Calculated minimum optical phonon frequency, mean nearest-neighbour distance and shear modulus for crystals of three elements

The table gives calculated minimum optical phonon frequency, mean nearest-neighbour distance and shear modulus for 14 crystals of three elements. The calculations were done in UPET 0.3.1 at the PET-OMAD-S level.

```
crystal,min. optical phonon at Γ (cm⁻¹),mean nearest-neighbour distance (Å),shear modulus (GPa)
CsRbH2 (P4/mmm),36.60,3.05,8.02
BaMg2Sb2 (P-3m1),70.34,3.00,23.75
PtSnTe4 (P2/m),35.64,2.79,18.84
Au3PtSn4 (P2/m),41.23,2.76,28.42
SiGe5Pb4 (Imm2),12.49,2.61,16.13
Cs2HgO2 (I4/mmm),50.32,2.31,9.84
ZrSiO (P4/nmm),148.45,2.23,110.26
Ti2PN (R-3m),223.07,2.21,99.78
Sc7InN8 (C2/m),142.65,2.21,144.83
Ba3Mo2O7 (I4/mmm),74.26,2.19,64.06
AlBAs2 (R3m),81.64,2.18,49.48
ZrCu2N2 (P-3m1),107.38,2.12,75.28
Sc5AlN6 (P-6m2),138.37,2.10,77.45
CaTa2O6 (P-31m),26.72,2.03,51.80
```

When we compare the shear modulus with the minimum optical phonon frequency, we see that a higher shear modulus usually comes with a higher minimum optical phonon frequency. CaTa2O6 and Cs2HgO2 depart from this pattern. The shear modulus is higher for CaTa2O6 (51.80 GPa) than for Cs2HgO2 (9.84 GPa), yet the minimum optical phonon frequency of CaTa2O6, at 26.72 cm⁻¹, is lower than the 50.32 cm⁻¹ found for Cs2HgO2.

The same thing happens with SiGe5Pb4 and CsRbH2. Even though SiGe5Pb4 has the higher shear modulus, at 16.13 GPa versus 8.02 GPa, its minimum optical phonon frequency is lower: 12.49 cm⁻¹ for SiGe5Pb4 and 36.60 cm⁻¹ for CsRbH2. The highest minimum optical phonon frequency we found belongs to Ti2PN, at 223.07 cm⁻¹. The lowest belongs to SiGe5Pb4, at 12.49 cm⁻¹.